**Mean nearest-neighbour distance and formation energy across crystals of space group Cmmm**

Here we have 8 crystals of space group Cmmm, and the table gives their mean nearest-neighbour distance and formation energy as we calculate them with HSE06 in the unnamed plane-wave code.

| crystal | mean nearest-neighbour distance (Å) | formation energy (eV/atom) |
|---|---|---|
| Al7Cu | 2.78 | −0.01 |
| TaNbMo4 | 2.73 | −0.17 |
| Mn3Cd2Re3Ge4 | 2.60 | 0.22 |
| V5Ir | 2.51 | −0.41 |
| Ti4C3O | 2.12 | −1.49 |
| InMoO4 | 1.97 | −1.76 |
| GaMoO4 | 1.93 | −1.84 |
| AlMoO4 | 1.89 | −2.36 |

The table shows a clear tendency. Crystals whose formation energy is higher mostly have a mean nearest-neighbour distance that is larger too. One exception shows up with Mn3Cd2Re3Ge4 and Al7Cu: Mn3Cd2Re3Ge4 has the higher formation energy (0.22 eV/atom against −0.01 eV/atom), and still its mean nearest-neighbour distance is smaller, 2.60 Å against 2.78 Å.